Calculated values (r2SCAN, GPAW 26.7.0) of the effective electron mass and lattice parameter a for 8 crystals of space group P-3m1 that contain iodine follow.

| crystal | electron mass (mₑ) | a (Å) |
|---|---|---|
| Lu3C2I | 0.34 | 3.6336 |
| Na2AgI3 | 0.27 | 4.4954 |
| CsKI2 | 0.36 | 5.1127 |
| Sc3C2I | 0.50 | 3.5058 |
| CsLiI2 | 0.42 | 4.6593 |
| Y3C2I | 0.42 | 3.7373 |
| CsNaI2 | 0.35 | 4.8548 |
| KAgI2 | 0.27 | 4.5687 |

Of all entries, CsKI2 has the largest lattice parameter a, at 5.1127 Å, and Sc3C2I the smallest, at 3.5058 Å. No clear link between lattice parameter a and effective electron mass appears here. Down the group, lattice parameter a rises at each step: CsLiI2 4.6593 Å, CsNaI2 4.8548 Å, CsKI2 5.1127 Å. The mean lattice parameter a is 3.6256 Å among the 3 crystals that contain carbon and 4.7382 Å among the rest.